# Table of maximum zone-centre phonon frequency without LO shift, static permittivity, minimum optical phonon frequency and refractive index for crystals that contain sulfur

Calculated quantities: maximum zone-centre phonon frequency without LO shift, static permittivity, minimum optical phonon frequency and refractive index. Set: 11 crystals that contain sulfur. Method: PBEsol. Program: unnamed code.

```
crystal,structure,"max. phonon at Γ, no LO shift (cm⁻¹)",static relative permittivity,min. optical phonon at Γ (cm⁻¹),long-wavelength refractive index
MgZnS2,P-4m2,348,7.86,100.46,2.2
NaAlS2,I-42d,448,7.81,95.26,2.0
Sr2MgS3,P-3m1,311,13.34,90.99,2.3
Na2SO4,Fddd,1123,5.85,82.48,1.5
AlS,Pnnm,494,8.98,71.41,2.5
Be4CdSe4S,Imm2,589,8.68,52.71,2.5
Mg2CdSeS2,Cmc2_1,342,7.85,49.53,2.2
ZnS,R3m,338,8.94,48.17,2.5
ThRbCuS3,Cmcm,339,11.48,41.79,2.4
CdSbS2Br,C2/m,309,41.87,35.27,3.0
ZnPbSeS,R3m,295,11.57,26.75,2.8
```

Refractive index ranges from 1.5 for Na2SO4 to 3.0 for CdSbS2Br. In general, where the refractive index is higher, the static permittivity is higher too.

Compare AlS (refractive index 2.5, static permittivity 8.98) with Sr2MgS3 (refractive index 2.3, static permittivity 13.34). Here the crystal with the higher refractive index has the lower static permittivity. Another exception occurs for Be4CdSe4S relative to ThRbCuS3. Refractive index: 2.5 for Be4CdSe4S, 2.4 for ThRbCuS3, so the refractive index of Be4CdSe4S is higher. Static permittivity: 8.68 for Be4CdSe4S, 11.48 for ThRbCuS3, so the static permittivity of Be4CdSe4S is lower.